Minimum optical phonon frequency and elastic constant C12 for a set of crystals of space group R3m

For 8 crystals of space group R3m, the table gives the minimum optical phonon frequency and elastic constant C12. These are calculated values, obtained with PET-OMAD-S in UPET.

| crystal | min. optical phonon at Γ (cm⁻¹) | C12 (GPa) |
|---|---|---|
| ZrSiGe4N8 | 146 | 155.78 |
| HfTiN2 | 133 | 144.92 |
| HfTi2Ta2Si5 | 72 | 82.11 |
| ScAgSeS | 44 | 52.62 |
| Ge5Te4Se | 36 | 61.99 |
| Cd2SnPb2Se5 | 32 | 36.00 |
| Si5Ge2Sn3 | 13 | 43.79 |
| HgSnTeS | 11 | 27.16 |

At 146 cm⁻¹, ZrSiGe4N8 tops the table in minimum optical phonon frequency, while HgSnTeS sits at the bottom with 11 cm⁻¹. As a rough rule in this set, the higher the minimum optical phonon frequency, the higher the elastic constant C12, with some pairs breaking the pattern.

A case that breaks the pattern is ScAgSeS. Its minimum optical phonon frequency of 44 cm⁻¹ is higher than the 36 cm⁻¹ of Ge5Te4Se, and yet its elastic constant C12, at 52.62 GPa, is lower than the 61.99 GPa of Ge5Te4Se. Among these crystals, 3 contain tin. Their mean minimum optical phonon frequency is 19 cm⁻¹, while the rest have a mean minimum optical phonon frequency of 86 cm⁻¹.